Calculated values of maximum shift of a host atom and density of states near the Fermi level are reported here for 9 point defects in crystals that contain aluminium. All calculations used LDA as implemented in CP2K 2026.2.

```
crystal    crystal structure                                       defect  max. shift of a host atom (Å)  DOS within 0.4 eV of the Fermi level (states/eV per atom)
Al3Ga2                  Immm          Al-on-Ga antisite, cell of 35 atoms                          0.040                                                       0.39
CaAl2            cubic Laves                 Al vacancy, cell of 23 atoms                          0.053                                                       0.49
Al3Co                 P4/mmm  Al vacancy (13-fold site), cell of 31 atoms                          0.076                                                       0.48
ZnAl2                  P-3m1             C interstitial, cell of 25 atoms                          0.095                                                       0.31
ScAl3             Cu3Au type             N interstitial, cell of 33 atoms                          0.115                                                       0.34
AlSb                    Cmcm          Sb-on-Al antisite, cell of 32 atoms                          0.192                                                       0.39
Al2InPN2                P3m1                  P vacancy, cell of 23 atoms                          0.216                                                       0.13
AlAg                    R-3m            Ag interstitial, cell of 33 atoms                          0.597                                                       0.31
Al3Ga3PN5               P3m1            Al interstitial, cell of 37 atoms                          1.055                                                       0.10
```

The Al vacancy in CaAl2 has the highest density of states near the Fermi level, at 0.49 states/eV per atom. The Al interstitial in Al3Ga3PN5 has the lowest, at 0.10 states/eV per atom. Crystals with a higher density of states near the Fermi level tend to have a smaller maximum shift of a host atom. The Sb-on-Al antisite in AlSb and the C interstitial in ZnAl2 do not follow this tendency. The Sb-on-Al antisite in AlSb has the higher density of states near the Fermi level (0.39 states/eV per atom against 0.31 states/eV per atom), but its maximum shift of a host atom is larger (0.192 Å against 0.095 Å).